This file holds density of states near the Fermi level, formation energy, volume per atom and density for 9 crystals of space group P4/nmm. The values come from PBE calculations run in VASP 6.6.1.

\begin{tabular}{lrrrr}
\hline
crystal & DOS within 0.2 eV of the Fermi level (states/eV per atom) & formation energy (eV/atom) & volume per atom (Å³) & density (g/cm³) \\
\hline
ScCuP2 & 0.212 & -0.810 & 15.127 & 4.678 \\
LiScC2 & 0.219 & -0.351 & 10.873 & 2.898 \\
LaCrPO & 0.321 & -1.904 & 17.651 & 5.595 \\
LaCrAsO & 0.337 & -1.791 & 18.628 & 6.280 \\
BaCuSbF & 0.361 & -1.711 & 23.286 & 6.090 \\
ZrVN & 0.441 & -1.222 & 12.883 & 6.710 \\
LaCrSbO & 0.441 & -1.580 & 20.922 & 6.521 \\
SrRuN2 & 0.611 & -0.136 & 14.592 & 6.165 \\
TiWN & 0.882 & -0.262 & 12.055 & 11.282 \\
\hline
\end{tabular}

The density of states near the Fermi level is highest for TiWN and lowest for ScCuP2. The values are 0.882 states/eV per atom and 0.212 states/eV per atom. In most cases, the density of states near the Fermi level is higher where the density is higher. This is a tendency, not a rule. The trend does not hold for ZrVN and SrRuN2. Density: 6.710 g/cm³ for ZrVN, 6.165 g/cm³ for SrRuN2. Density of states near the Fermi level: 0.441 states/eV per atom for ZrVN, 0.611 states/eV per atom for SrRuN2. So ZrVN has the higher density, but its density of states near the Fermi level is lower. In the series LaCrPO 0.321 states/eV per atom, LaCrAsO 0.337 states/eV per atom, LaCrSbO 0.441 states/eV per atom, one element moves down its group. The density of states near the Fermi level rises at each step. The 3 crystals that contain nitrogen have a mean density of states near the Fermi level of 0.645 states/eV per atom. The others have a mean of 0.315 states/eV per atom. The density is almost equal for LaCrAsO and SrRuN2, at 6.280 g/cm³ and 6.165 g/cm³. The density of states near the Fermi level is not: 0.337 states/eV per atom for LaCrAsO, 0.611 states/eV per atom for SrRuN2.

These calculations do not show whether all of these crystals can be made. Some exist only on paper.